The table lists band gap, formation energy and mean nearest-neighbour distance for 8 crystals of space group Cc. All values were calculated with r2SCAN in VASP.

| crystal | band gap (eV) | formation energy (eV/atom) | mean nearest-neighbour distance (Å) |
|---|---|---|---|
| Mg2HfGeO6 | 3.8 | -2.7859 | 1.86 |
| MgInSiN3 | 2.5 | -0.9637 | 1.86 |
| AlGa2P3 | 1.9 | -0.5860 | 2.36 |
| AlGa2As3 | 1.4 | -0.5040 | 2.45 |
| ZnSnAsP | 0.8 | -0.2652 | 2.44 |
| AlGaInSb3 | 0.8 | -0.2377 | 2.69 |
| AlGa2Sb3 | 0.9 | -0.2362 | 2.66 |
| Zn2P3C2N | 1.2 | 0.2822 | 1.64 |

Where the formation energy is higher, the band gap is mostly smaller. An exception: Zn2P3C2N has a higher formation energy than ZnSnAsP (0.2822 eV/atom against -0.2652 eV/atom), yet its band gap of 1.2 eV is larger than the 0.8 eV of ZnSnAsP. The formation energy ranges from -2.7859 eV/atom for Mg2HfGeO6 to 0.2822 eV/atom for Zn2P3C2N.

These calculations do not tell us whether each crystal can be made. Some of them exist only on paper.